### Crystals that contain copper: Young's modulus, Debye temperature, density and bulk modulus

Below are Young's modulus, Debye temperature, density and bulk modulus of 13 crystals that contain copper. None of the values is measured. They were computed in UPET with PET-MAD-S 1.6.

```
crystal        structure  Young's modulus (GPa)  elastic Debye temperature (K)  density (g/cm³)  bulk modulus (GPa)
CuAgBr2            P-4m2                    9.8                             91              5.3                39.9
CdCu2SiTe4          Aem2                   46.8                            192              5.7                49.1
Cu2GeTe3            Imm2                   59.3                            216              6.0                53.4
Cu4SiGeTe6            Cm                   60.9                            222              5.9                54.7
ZnCu2GeTeSe3          P1                   67.8                            250              5.7                58.9
Cu2HgPbS4          I-42m                   56.2                            218              6.2                64.9
BaSrCu2S2F2         P4mm                   80.5                            308              5.3                67.9
CdCu2GeS4             P1                   70.4                            295              4.6                70.4
Cu6MoSnS8             Pm                   67.7                            290              4.7                76.7
AlCuBrN       I2_12_12_1                  104.7                            384              4.7                88.0
Al3Cu3Ag             R3m                  120.0                            370              6.3               104.2
Cu12Sn3Sb           Fmm2                   98.3                            277              9.1               108.0
CuScO2          P6_3/mmc                  140.0                            483              4.6               145.6
```

At the top of the bulk modulus range is CuScO2, with 145.6 GPa. At the bottom is CuAgBr2, with 39.9 GPa. Sorting by bulk modulus roughly sorts by Young's modulus too. The crystals with a higher bulk modulus mostly show a higher Young's modulus. Cu2HgPbS4 and Cu4SiGeTe6 form an exception. Cu2HgPbS4 has a higher bulk modulus (64.9 GPa against 54.7 GPa). Its Young's modulus is lower all the same (56.2 GPa against 60.9 GPa). A mean bulk modulus of 54.0 GPa holds for the 4 crystals that contain tellurium. The remaining ones average 85.1 GPa.